For 7 crystals of space group P4/mmm, the minimum direct gaps were calculated with AM05 in Quantum ESPRESSO 7.5 and are given in the table. Before these calculations, each structure was relaxed with PBE. No calculation lies behind the mean atomic mass. The formula fixes it.

```
crystal    minimum direct gap (eV)  mean atomic mass (u)
BaSrHf2O6                    3.925                  67.8
Sr2ZrHfO6                    3.521                  54.1
Ca2ZrHfO6                    3.505                  44.6
Ba2ZrHfO6                    3.354                  64.0
SrCaTi2O6                    2.083                  31.9
La2YAlO6                     1.786                  49.0
Mg2ZrHfO6                    0.792                  41.4
```

Minimum direct gap ranges from 0.792 eV for Mg2ZrHfO6 to 3.925 eV for BaSrHf2O6. As a rule, a higher mean atomic mass goes with a larger minimum direct gap, though not in every case. The tendency fails for Ba2ZrHfO6 and Sr2ZrHfO6. Although Ba2ZrHfO6 has the higher mean atomic mass (64.0 u against 54.1 u), its minimum direct gap is smaller (3.354 eV against 3.521 eV). The series Mg2ZrHfO6 0.792 eV, Ca2ZrHfO6 3.505 eV, Sr2ZrHfO6 3.521 eV, Ba2ZrHfO6 3.354 eV changes one element down a group, but the minimum direct gap does not move consistently.